**Films with (100) faces that contain germanium: work function and density of states near the Fermi level**

The table lists the work function and density of states near the Fermi level of 14 films with (100) faces that contain germanium, calculated with PBE in CP2K 2026.2. All structures come from an earlier relaxation with PBEsol.

| crystal | crystal structure | film | work function (eV) | DOS within 0.2 eV of the Fermi level (states/eV per atom) |
|---|---|---|---|---|
| ZrHfSiGe(100) | Pmn2_1 | 7.6 Å | 3.53 | 0.48 |
| TiVGe2(100) | Imm2 | 6.4 Å | 3.87 | 0.87 |
| Zr2SiGe(100) | Pmn2_1 | 3.8 Å | 4.01 | 0.66 |
| Hf3Ge2(100) | P4/mbm | 3.5 Å | 4.01 | 1.29 |
| ZrTiSi3Ge(100) | C2 | 4.3 Å | 4.07 | 0.49 |
| NiGe(100) | Pnma | 8.0 Å | 4.37 | 0.57 |
| TiNiGe2(100) | Pmn2_1 | 3.9 Å | 4.43 | 0.62 |
| TaPdMoSi2Ge(100) | – | 8 Å, Pd at the surface | 4.48 | 0.71 |
| CoPdGe2(100) | P2_1 | 9.5 Å | 4.62 | 0.73 |
| Pd2W5Si5Ge3(100) | – | 8 Å, Pd at the surface | 4.63 | 0.70 |
| NiPdSiGe(100) | Pmn2_1 | 3.4 Å | 4.64 | 0.54 |
| WGe2(100) | I4/mmm | 8.3 Å | 4.70 | 0.51 |
| CoMoGe2(100) | P2_1 | 4.8 Å | 4.74 | 1.03 |
| PtGe(100) | Pnma | 5.7 Å | 4.93 | 0.60 |

In this table, the density of states near the Fermi level and the work function show no clear relation. Hf3Ge2(100) has the highest density of states near the Fermi level in the table (1.29 states/eV per atom). The lowest belongs to ZrHfSiGe(100) (0.48 states/eV per atom). The 3 crystals that contain zirconium have a mean density of states near the Fermi level of 0.54 states/eV per atom. The others average 0.74 states/eV per atom.